Below are mean nearest-neighbour distance and density for 13 crystals of space group I4_1/a that contain oxygen. The values come from PET-OMat-S calculations run in UPET. The formula alone gives the mean atomic mass. It is not an output of the calculations.

```
crystal  mean atomic mass (u)  mean nearest-neighbour distance (Å)  density (g/cm³)
KIO4                     38.3                                1.979             3.43
KCoO4                    27.0                                1.827             2.68
ZnNi2O4                  35.3                                1.929             5.73
CaMoO4                   33.3                                1.902             4.12
HfGeO4                   52.5                                1.852             8.27
CdNi2O4                  42.0                                1.971             6.09
MoPbO4                   61.2                                1.931             6.55
NbO2                     41.6                                1.998             5.63
KRuO4                    34.0                                1.928             3.13
GdNbO4                   52.4                                1.983             6.56
BaWO4                    64.2                                1.985             6.03
CaSeO4                   30.5                                1.808             3.91
AgO                      61.9                                2.072             7.35
```

The mean nearest-neighbour distance ranges from 1.808 Å for CaSeO4 to 2.072 Å for AgO. Sorting by mean atomic mass brings out a trend. A higher mean atomic mass generally means a larger mean nearest-neighbour distance. HfGeO4 and KIO4 go against this. HfGeO4 has the higher mean atomic mass (52.5 u against 38.3 u), yet its mean nearest-neighbour distance is smaller: 1.852 Å against 1.979 Å.